**Comparing density of states near the Fermi level, maximum zone-centre phonon frequency without LO shift and minimum optical phonon frequency in crystals that contain nitrogen**

Each row of the table is one of 6 crystals that contain nitrogen, and the columns give the density of states near the Fermi level, maximum zone-centre phonon frequency without LO shift and minimum optical phonon frequency. These numbers were not measured but calculated, with r2SCAN in the unnamed code.

| crystal | DOS within 0.2 eV of the Fermi level (states/eV per atom) | max. phonon at Γ, no LO shift (cm⁻¹) | min. optical phonon at Γ (cm⁻¹) |
|---|---|---|---|
| Er3InN (Pm-3m) | 1.542 | 366.3 | 97.47 |
| Y3InN (Pm-3m) | 0.396 | 404.1 | 113.49 |
| Sc3InN (Pm-3m) | 0.475 | 476.2 | 153.53 |
| In3AsN2 (I-4m2) | 0.145 | 485.7 | 63.18 |
| InNi3N (Pm-3m) | 0.347 | 530.3 | 122.21 |
| Al3AsN2 (I-4m2) | 0.047 | 639.0 | 148.14 |

Of all the crystals in the table, Er3InN has the highest density of states near the Fermi level, at 1.542 states/eV per atom, and Al3AsN2 has the lowest density of states near the Fermi level, at 0.047 states/eV per atom. Comparing any two crystals in the table, the one with the higher maximum zone-centre phonon frequency without LO shift will usually have the lower density of states near the Fermi level. This is a general pattern rather than a rule without exceptions. Sc3InN does not follow this pattern. Its maximum zone-centre phonon frequency without LO shift of 476.2 cm⁻¹ is higher than the 404.1 cm⁻¹ of Y3InN, yet its density of states near the Fermi level, 0.475 states/eV per atom, is higher than that of Y3InN (0.396 states/eV per atom).